# Crystals that contain gallium: bulk modulus and band gap

The table below lists bulk modulus and band gap for 10 crystals that contain gallium, calculated with LDA in the unnamed plane-wave code. Unlike the other columns, the mean atomic mass is taken from the formula rather than calculated.

```json
[
  {"crystal": "Ga2S3", "structure": "Imm2", "bulk modulus (GPa)": 40, "band gap (eV)": 1.37, "mean atomic mass (u)": 47},
  {"crystal": "InGaZnO4", "structure": "R3m", "bulk modulus (GPa)": 188, "band gap (eV)": 1.32, "mean atomic mass (u)": 45},
  {"crystal": "InGaP2", "structure": "R3m", "bulk modulus (GPa)": 78, "band gap (eV)": 0.68, "mean atomic mass (u)": 62},
  {"crystal": "Ga2Se3", "structure": "Imm2", "bulk modulus (GPa)": 38, "band gap (eV)": 0.49, "mean atomic mass (u)": 75},
  {"crystal": "GaN", "structure": "I4mm", "bulk modulus (GPa)": 202, "band gap (eV)": 0.15, "mean atomic mass (u)": 42},
  {"crystal": "GaAs", "structure": "I-4m2", "bulk modulus (GPa)": 83, "band gap (eV)": 0.00, "mean atomic mass (u)": 72},
  {"crystal": "YGa", "structure": "Cmcm", "bulk modulus (GPa)": 78, "band gap (eV)": 0.00, "mean atomic mass (u)": 79},
  {"crystal": "GaAs", "structure": "P4/mmm", "bulk modulus (GPa)": 77, "band gap (eV)": 0.00, "mean atomic mass (u)": 72},
  {"crystal": "GaSb", "structure": "Immm", "bulk modulus (GPa)": 66, "band gap (eV)": 0.00, "mean atomic mass (u)": 96},
  {"crystal": "Pt3Ga", "structure": "Pm-3m", "bulk modulus (GPa)": 266, "band gap (eV)": 0.00, "mean atomic mass (u)": 164}
]
```

There is a tendency for the mean atomic mass to go down as the band gap goes up, with some exceptions. Ga2S3 and GaN go against this tendency. Ga2S3 has the larger band gap (1.37 eV against 0.15 eV), yet its mean atomic mass is higher (47 u against 42 u). LDA usually gives band gaps that are smaller than those found by measurement.